**How crystals of space group Fm-3m differ in densities of states near the Fermi level**

Here are 11 crystals of space group Fm-3m, with their densities of states near the Fermi level as calculated with WC using Quantum ESPRESSO. These values rest on structures that had already been relaxed with a different method, PBE. The column for mean atomic mass is the exception here: it is read off the formula, not computed.

```
crystal     mean atomic mass (u)  DOS within 0.2 eV of the Fermi level (states/eV per atom)
Sr2MgReSe6                  86.0                                                      0.777
MgIrPb2O6                   72.7                                                      0.586
Lu2Sc6CN                    64.6                                                      1.713
Rb2CrHgF6                   53.8                                                      0.888
Ba2CoMoO6                   52.6                                                      0.456
Sc6In2CN                    52.5                                                      0.361
Ba2FeMoO6                   52.2                                                      0.208
Sr2MgIrO6                   48.8                                                      0.673
Sr2MgReO6                   48.2                                                      0.393
La2AlFeO6                   45.7                                                      0.696
K2NaWF6                     39.9                                                      1.639
```

Looking at density of states near the Fermi level alone, Lu2Sc6CN leads with 1.713 states/eV per atom, and Ba2FeMoO6 trails with 0.208 states/eV per atom. As for density of states near the Fermi level and mean atomic mass, the table gives no sign that one tracks the other. On average, the density of states near the Fermi level comes to 0.502 states/eV per atom for the 6 crystals that contain oxygen, and to 1.076 states/eV per atom for the rest.